### Numerical results for crystals of space group C2/c: band gaps

Calculations with HSE06@PBE in GPAW gave the band gaps of 7 crystals of space group C2/c, which the table reports. Before these calculations, all structures had been relaxed with PBE. The mean atomic mass is taken from the formula, not calculated.

| crystal | mean atomic mass (u) | band gap (eV) |
|---|---|---|
| CO2 | 15 | 9.201 |
| CaAl4O7 | 22 | 5.666 |
| Zn3P2O8 | 30 | 5.303 |
| Zn3As2O8 | 36 | 4.174 |
| Zn3Sb2O8 | 44 | 3.066 |
| BaS2 | 67 | 2.598 |
| LiAuS2 | 67 | 1.167 |

CO2 shows the largest band gap in the table, 9.201 eV. The smallest band gap, 1.167 eV, belongs to LiAuS2. In most cases, a higher mean atomic mass goes with a smaller band gap. Along Zn3P2O8 5.303 eV, Zn3As2O8 4.174 eV, Zn3Sb2O8 3.066 eV, only one element changes, each time to the next heavier member of its group, and the band gap drops with every step.